**Calculated effective electron mass, effective hole mass and minimum direct gap for crystals that contain carbon**

Listed below are the effective electron mass, effective hole mass and minimum direct gap of 13 crystals that contain carbon, as calculated with PBEsol in GPAW. The crystal structures had been relaxed with PBE before these calculations. The mean atomic mass in the table is not a calculated result. It follows directly from the formula.

| crystal | structure | mean atomic mass (u) | electron mass (mₑ) | hole mass (mₑ) | minimum direct gap (eV) |
|---|---|---|---|---|---|
| SiPbC2 | P-4m2 | 64.83 | 0.33 | 0.249 | 1.104 |
| ZrSi5C6 | P3m1 | 25.31 | 0.32 | 0.288 | 0.706 |
| ZrSi2C3 | P6_3mc | 30.57 | 0.49 | 0.297 | 0.598 |
| SiSnC2 | P-4m2 | 42.70 | 0.29 | 0.362 | 1.958 |
| GeSiC2 | P-4m2 | 31.18 | 0.30 | 0.402 | 1.800 |
| GeSiC2 | P6_3mc | 31.18 | 0.38 | 0.532 | 3.171 |
| Si7SnC8 | Pm | 25.71 | 0.35 | 0.651 | 1.520 |
| TiSiC2 | P-4m2 | 24.99 | 0.52 | 1.221 | 0.355 |
| Ge2CSO | Cc | 41.07 | 0.37 | 1.602 | 1.626 |
| CdCO3 | R-3c | 34.48 | 0.56 | 1.729 | 3.464 |
| Si2GeCO8 | P3 | 22.40 | 0.82 | 1.950 | 4.110 |
| TiCO4 | I4_1/amd | 20.65 | 5.14 | 1.954 | 2.057 |
| Si2GeCO8 | C2 | 22.40 | 0.70 | 2.658 | 4.423 |

Crystals with a larger effective hole mass mostly have a larger minimum direct gap as well. An exception: TiSiC2 has an effective hole mass of 1.221 mₑ and SiSnC2 one of 0.362 mₑ, so the effective hole mass of TiSiC2 is larger. Even so, the minimum direct gap of TiSiC2 (0.355 eV) is smaller than that of SiSnC2 (1.958 eV). The mean minimum direct gap is 3.136 eV for the 5 crystals that contain oxygen and 1.401 eV for all others.